I used VASP with MS2 to calculate the band gaps of 9 crystals of space group Pm that contain nitrogen. The table collects the results. I had relaxed the crystal structures with PBEsol before these calculations. The column with the mean atomic mass is taken from the formula, not from the calculations.

```
crystal    mean atomic mass (u)  band gap (eV)
AlGa3As3N                  59.4          0.000
CrW2Mo5N8                  63.2          0.000
Y2AlBN4                    34.0          0.494
Ge2SnN4                    45.7          1.320
SiGe4SnN8                  39.2          2.139
AlGa2BN4                   29.2          2.732
Ge2SiN4                    32.8          3.177
Si3Ge3N8                   29.6          3.640
Si2GeN4                    26.4          3.935
```

- Averaged over the 4 crystals that contain silicon, the band gap is 3.223 eV. For the rest it is 0.909 eV.
- Where the band gap is larger, the mean atomic mass tends to be lower.
- One deviation concerns Ge2SnN4 and Y2AlBN4: with 1.320 eV against 0.494 eV, Ge2SnN4 has the larger band gap, yet its mean atomic mass, 45.7 u, is higher than the 34.0 u of Y2AlBN4.